## Crystals of space group P3m1 that contain nitrogen and their calculated density, lattice parameter a and density of states near the Fermi level

The table below lists the density, lattice parameter a and density of states near the Fermi level of 6 crystals of space group P3m1 that contain nitrogen, all of which were calculated with rVV10 in the unnamed plane-wave code.

| crystal | density (g/cm³) | a (Å) | DOS within 0.2 eV of the Fermi level (states/eV per atom) |
|---|---|---|---|
| Ga3InSbN3 | 6.105 | 3.24 | 0.137 |
| AlGaSbN | 4.892 | 3.20 | 0.284 |
| AlBSbN | 4.492 | 3.19 | 0.180 |
| Al3GaSbN3 | 4.352 | 3.15 | 0.138 |
| AlBAsN | 3.753 | 3.06 | 0.147 |
| AlBPN | 2.698 | 3.08 | 0.216 |

The table suggests that a higher density goes, more often than not, with a larger lattice parameter a. Against this trend, AlBAsN combines a higher density than AlBPN (3.753 g/cm³ versus 2.698 g/cm³) with a lattice parameter a that is smaller (3.06 Å versus 3.08 Å).

For the series AlBPN 3.08 Å, AlBAsN 3.06 Å, AlBSbN 3.19 Å, in which one element is exchanged for heavier members of its group, the lattice parameter a changes direction along the way. Among these crystals, Ga3InSbN3 has the largest lattice parameter a, at 3.24 Å, while AlBAsN has the smallest, at 3.06 Å. The mean lattice parameter a of the 3 crystals that contain boron is 3.11 Å. The crystals that remain have a mean lattice parameter a of 3.20 Å.